### Formation energy and mean nearest-neighbour distance of crystals of space group P-6m2

19 crystals of space group P-6m2. Columns: formation energy and mean nearest-neighbour distance. Values calculated with PET-OMat-S, run in UPET 0.3.1.

```
crystal      formation energy (eV/atom)  mean nearest-neighbour distance (Å)
ZrHf3                            0.0007                               3.1349
CaMg4Sc                         -0.0205                               3.1172
BaLa3As3S                       -1.4293                               2.9789
Al2AgSn2Sb                       0.1588                               2.9216
Mn2TeSe                         -0.2217                               2.7401
La2BeSb2Se                      -0.6700                               2.7352
InPd4Bi                         -0.3413                               2.7338
NaLiSe2                         -0.8405                               2.6854
InCu3AgBi                        0.2583                               2.6657
ZrTiAs2                         -1.0191                               2.6260
Ti2PBr                          -0.8823                               2.5403
Fe2CoPt                          0.0049                               2.5271
ZrIr6Si3Ge3                     -0.3059                               2.5121
Ru3Ge2                           0.0918                               2.4900
Ni3Cu                            0.0350                               2.4809
Mn2CoIrGe2                      -0.1906                               2.4719
Ta4AlGeC2                       -0.5357                               2.3411
Ti4ZnGaC2                       -0.6934                               2.2986
TiIn2CoN4                       -0.1052                               2.0506
```

Mean nearest-neighbour distance and formation energy show no consistent trend here.